### Table: ionisation energy and band gap of films that contain lead

Entries: 9 films that contain lead. Columns: ionisation energy and band gap, as calculated with HSEsol in VASP. These calculations use structures previously relaxed with PBEsol.

| crystal | crystal structure | film | ionisation energy (eV) | band gap (eV) |
|---|---|---|---|---|
| SnPb2S3(010) | Immm | 8.8 Å | 4.432 | 1.00 |
| PbS(001) | rock salt | 14.7 Å | 4.647 | 1.16 |
| Pb2SeS(110) | P4/mmm | 9.0 Å | 4.683 | 1.05 |
| SnPbTeSe(11-20) | R3m | 8.8 Å | 4.904 | 1.14 |
| Pb2TeS(11-20) | R-3m | 8.7 Å | 5.125 | 1.60 |
| SnPbSeS(11-20) | R3m | 4.2 Å | 5.143 | 1.89 |
| PbSe(110) | rock salt | 4.3 Å | 5.256 | 2.13 |
| CdPbTeSe(11-20) | R3m | 6.4 Å | 5.403 | 2.23 |
| PbF2(001) | P2_12_12_1 | 4.0 Å | 7.478 | 6.16 |

PbF2(001) has the highest ionisation energy (7.478 eV), SnPb2S3(010) the lowest (4.432 eV). Crystals with a higher ionisation energy mostly have a larger band gap. The comparison between Pb2SeS(110) and PbS(001) breaks the pattern. The ionisation energy is 4.683 eV for Pb2SeS(110) and 4.647 eV for PbS(001), but the band gap of Pb2SeS(110), 1.05 eV, is smaller than the 1.16 eV found for PbS(001). Of the entries, 5 contain sulfur. Their ionisation energy averages 4.806 eV, that of the others 5.760 eV.